The following table contains the maximum gap near the Fermi level and maximum atomic spin moment of 8 point defects in crystals that contain silicon. All values are calculated, using optB88-vdW in VASP 6.6.1. The crystal structures were relaxed beforehand with r2SCAN.

<table>
<tr><th>crystal</th><th>crystal structure</th><th>defect</th><th>max. gap near the Fermi level (eV)</th><th>max. spin moment of an atom (μB)</th></tr>
<tr><td>BeSiN2</td><td>Pna2_1</td><td>In-doped, cell of 32 atoms</td><td>4.91</td><td>0.2</td></tr>
<tr><td>MgSiAs2O8</td><td>Amm2</td><td>H interstitial, cell of 25 atoms</td><td>0.98</td><td>0.2</td></tr>
<tr><td>Si5GeN8</td><td>Pm</td><td>N vacancy (site 2 of 8), cell of 27 atoms</td><td>1.55</td><td>0.2</td></tr>
<tr><td>LaTaSi2O8</td><td>I-4m2</td><td>La vacancy, cell of 47 atoms</td><td>3.25</td><td>0.2</td></tr>
<tr><td>MgSiAs2</td><td>I-42d</td><td>Ge-doped, cell of 32 atoms</td><td>0.79</td><td>0.2</td></tr>
<tr><td>CaSiO3</td><td>cubic perovskite</td><td>Bi-doped, cell of 40 atoms</td><td>3.42</td><td>0.3</td></tr>
<tr><td>Hf2SiSnO8</td><td>I-4m2</td><td>Sn vacancy, cell of 47 atoms</td><td>2.45</td><td>0.6</td></tr>
<tr><td>SiC</td><td>P6_3mc</td><td>Mo-doped, cell of 48 atoms</td><td>1.10</td><td>1.5</td></tr>
</table>

Within this set, the maximum atomic spin moment shows no evident dependence on the maximum gap near the Fermi level. The maximum gap near the Fermi level ranges from 0.79 eV for Ge-doped MgSiAs2 to 4.91 eV for In-doped BeSiN2.